### Results for crystals that contain oxygen: maximum atomic spin moment and formation energy

Listed here are maximum atomic spin moment and formation energy for 10 crystals that contain oxygen. The values were obtained from calculations with PBE+U in VASP.

| crystal | structure | max. spin moment of an atom (μB) | formation energy (eV/atom) |
|---|---|---|---|
| NaYMn2O6 | Pmn2_1 | 3.16 | -2.39 |
| Mn6OF11 | Amm2 | 4.69 | -2.85 |
| Na2V3MnO8 | R3c | 4.58 | -2.32 |
| Gd2Ti2O7 | Fd-3m | 6.84 | -3.72 |
| Na4CrO4 | P-1 | 1.97 | -1.91 |
| RbK2Ni2O4 | Cmcm | 1.02 | -1.29 |
| Sr2MnGe2O7 | P-42_1m | 4.58 | -2.62 |
| Mn2CoBiO6 | Cmc2_1 | 3.82 | -1.66 |
| Ba2FeRuO6 | P-3m1 | 4.24 | -2.33 |
| LiMn2AsO6 | Cmm2 | 3.25 | -1.62 |

The formation energy ranges from -3.72 eV/atom for Gd2Ti2O7 to -1.29 eV/atom for RbK2Ni2O4. In general, the formation energy is lower where the maximum atomic spin moment is larger. An exception is seen for Na2V3MnO8 and NaYMn2O6: Na2V3MnO8 has the larger maximum atomic spin moment of the two (4.58 μB against 3.16 μB), yet its formation energy is higher (-2.32 eV/atom against -2.39 eV/atom).

Calculations of this kind do not establish that every one of these crystals can be made. Some of them exist only on paper.